**Ionisation energy and minimum direct gap for a set of films that contain silicon**

The ionisation energy and minimum direct gap in the following table are calculated values. They were obtained with PBE in CP2K for 9 films that contain silicon. The crystal structures were relaxed beforehand with LDA, a different method from the one used for these calculations.

```
crystal        crystal structure             film  ionisation energy (eV)  minimum direct gap (eV)
SiO2(001)               P4_12_12            6.9 Å                   7.906                     3.75
TiSiO4(010)                 Cmmm           12.5 Å                   7.717                     1.06
Si2GeN4(010)              P2_1/m            7.4 Å                   5.839                     1.05
ZrSiO4(110)             I4_1/amd            9.3 Å                   7.817                     4.53
Si3Ge2C(100)               I-4m2            3.6 Å                   4.447                     0.20
Si2GeC(11-20)               P3m1            6.8 Å                   4.565                     0.16
Mg4SiGe(101)              P4/mmm            7.2 Å                   3.352                     0.70
Si2GeSn(100)                Pmma  4.0 Å, H-capped                   4.702                     1.24
MgSiO3(10-11)                R-3            7.8 Å                   5.409                     3.34
```

The minimum direct gap ranges from 0.16 eV for Si2GeC(11-20) to 4.53 eV for ZrSiO4(110). Crystals with a higher ionisation energy tend to have a larger minimum direct gap as well. Not every pair fits. Take TiSiO4(010) (ionisation energy 7.717 eV, minimum direct gap 1.06 eV) and MgSiO3(10-11) (ionisation energy 5.409 eV, minimum direct gap 3.34 eV): TiSiO4(010) has the higher ionisation energy, yet its minimum direct gap is smaller. Compare TiSiO4(010) and ZrSiO4(110). Their ionisation energy is almost equal, at 7.717 eV and 7.817 eV, while the minimum direct gap is 1.06 eV for TiSiO4(010) and 4.53 eV for ZrSiO4(110).